Here we collect 11 germanium-doped crystals that contain sulfur and list their substitution energy and gap between filled and empty levels. All values were calculated with r2SCAN, using the unnamed code.

| crystal | crystal structure | defect | substitution energy (eV) | gap between filled and empty levels (eV) |
|---|---|---|---|---|
| Ag5PS4Cl2 | Amm2 | Ge-doped, cell of 48 atoms | 0.50 | 0.0 |
| ZnCu2SiS4 | Pmn2_1 | Ge-doped, cell of 32 atoms | 0.96 | 1.4 |
| CdCu2SiS4 | Pmn2_1 | Ge-doped, cell of 32 atoms | 0.98 | 1.2 |
| BeAg2SiS4 | I-4 | Ge-doped, cell of 40 atoms | 1.04 | 2.4 |
| In4CdSb4S | R3m | Ge-doped, cell of 30 atoms | 1.10 | 0.0 |
| InS | – | Ge-doped, sheet, cell of 36 atoms | 1.93 | 0.0 |
| CdS | wurtzite | Ge-doped, cell of 36 atoms | 2.01 | 1.0 |
| Ga2TeS2 | I4_1md | Ge-doped, cell of 30 atoms | 2.04 | 0.4 |
| Cu2ZnSnS4 | I-4 | Ge-doped, cell of 32 atoms | 2.57 | 0.3 |
| ZnS | zinc blende | Ge-doped, cell of 32 atoms | 2.75 | 1.7 |
| BeS | zinc blende | Ge-doped, cell of 54 atoms | 5.95 | 0.0 |

For this set of crystals, substitution energy and gap between filled and empty levels appear to be unrelated. Among the crystals that contain silicon, of which there are 3, the gap between filled and empty levels averages 1.7 eV. The rest of the table averages 0.4 eV.

We consider only neutral defects, with energies given for exchange of atoms with the pure elements.